**Computed Young's modulus, density and transverse speed of sound for a set of crystals of space group C2**

The following table holds results for 14 crystals of space group C2, namely their Young's modulus, density and transverse speed of sound. These were computed with PET-MAD-S 1.6 in UPET 0.3.1.

```
crystal,Young's modulus (GPa),density (g/cm³),transverse speed of sound (km/s)
Mg3ZnSi2Sn2N8,220.2,4.668,4.32
In2Ag2Te3S,35.2,5.701,1.51
ZnGa4CdSe8,58.9,5.125,2.14
Cd4GeSn3As8,62.5,5.560,2.07
Ga2In4Sb3P3,74.3,5.245,2.36
CuAg5As2S8,36.4,4.789,1.65
In2Ag2SeS3,30.8,5.082,1.47
Al2In2SeS5,93.2,4.282,2.87
Si5Ge6Sn,107.3,4.281,3.16
Mg2Ag4GeSnSe8,33.1,5.086,1.53
Ta2Nb2PN3,426.9,10.603,4.04
Al2In2Se5S,77.7,5.246,2.36
Si8Ge7C,144.2,3.958,3.85
Cu3AuSn4,72.5,9.049,1.72
```

As a general tendency, the Young's modulus and the transverse speed of sound rise together: crystals whose Young's modulus is higher usually have a higher transverse speed of sound. This does not hold for Cu3AuSn4 and ZnGa4CdSe8. Although Cu3AuSn4 has the higher Young's modulus of the two (72.5 GPa against 58.9 GPa), its transverse speed of sound is lower, at 1.72 km/s against 2.14 km/s. Taken together, the 4 crystals in the table that contain silver have a mean Young's modulus of 33.9 GPa. For the other crystals, the mean is 133.8 GPa. Looking at the Young's modulus column, Ta2Nb2PN3 comes out on top with 426.9 GPa and In2Ag2SeS3 at the bottom with 30.8 GPa.